The table below lists the change in volume per atom, substitution energy and distance to the site's neighbours of 8 phosphorus-doped crystals, calculated with PET-OMat-S in UPET.

```
crystal      crystal structure                                                            defect  change in volume (%)  substitution energy (eV)  mean distance to neighbours (Å)
TiO2                  I4_1/amd                                         P-doped, cell of 30 atoms                 -3.08                       4.6                            1.741
SiGe2C                    P3m1                                         P-doped, cell of 36 atoms                 -0.01                      -0.1                            1.874
Si5PbC6                   P3m1                                         P-doped, cell of 36 atoms                  3.05                       0.4                            2.220
MgZnSe2                   P3m1                                         P-doped, cell of 36 atoms                 -0.08                       2.5                            2.450
RuSbAs                  Pmn2_1  P-doped, −1% biaxial strain in the (010) plane, cell of 24 atoms                 -0.46                      -0.2                            2.455
Si5Ge5Sn2                   Pm                                         P-doped, cell of 24 atoms                 -0.13                      -0.2                            2.541
GeSb2Te2Se2               R-3m                                         P-doped, cell of 28 atoms                  0.57                       0.8                            2.915
BaNa2S2                  P-3m1                                         P-doped, cell of 30 atoms                  0.79                       3.0                            3.032
```

The distance to the site's neighbours and the substitution energy do not appear to be related in any clear way here. Taking the 3 crystals that contain silicon as a group gives a mean substitution energy of 0.0 eV, compared with 2.1 eV for the rest of the table. For the defect energies, the defects are neutral and atoms are exchanged with the pure elements.